For 13 crystals that contain phosphorus, the table gives the formation energy, density and volume per atom as SevenNet-l3i5+D3(BJ) calculations in SevenNet yield them. The formula alone determines the mean atomic mass, so this column is not a calculated result.

```
crystal     structure  formation energy (eV/atom)  density (g/cm³)  volume per atom (Å³)  mean atomic mass (u)
Al2SbPO8         P222                      −1.935            3.121                  14.8                 27.89
Al4GaP5           I-4                      −0.558            2.735                  20.2                 33.25
Al2BiPO8         P222                      −1.755            3.864                  15.1                 35.16
Mg2PBr            R3m                      −0.825            2.549                  26.0                 39.87
Al4GaAs2P3         P1                      −0.503            3.305                  21.1                 42.04
Ga5AsP4           R3m                      −0.382            4.413                  20.6                 54.74
AlGa4As4P          Cm                      −0.361            4.748                  22.3                 63.65
Ga4InAs4P          Cm                      −0.298            5.167                  23.3                 72.44
GaInAsP        Pmn2_1                      −0.269            4.982                  24.2                 72.61
Ga3In2As4P        R3m                      −0.251            5.203                  24.6                 76.95
In7As3P3N        Imm2                      −0.100            5.405                  24.9                 81.10
AlIn3Sb2P2        R3m                      −0.088            4.946                  28.4                 84.61
In4SbAs2P        Amm2                      −0.129            5.391                  29.3                 95.23
```

Crystals with a higher mean atomic mass tend to have a higher density as well. One exception involves Mg2PBr and Al2SbPO8. Although Mg2PBr has the higher mean atomic mass, with 39.87 u against 27.89 u, its density of 2.549 g/cm³ is lower than that of Al2SbPO8, 3.121 g/cm³. The volume per atom explains why Mg2PBr is less dense than Al2SbPO8 although its atoms are heavier: 26.0 Å³ for Mg2PBr, against 14.8 Å³ for Al2SbPO8. At the top of the range in density stands In7As3P3N with 5.405 g/cm³. At the bottom stands Mg2PBr with 2.549 g/cm³.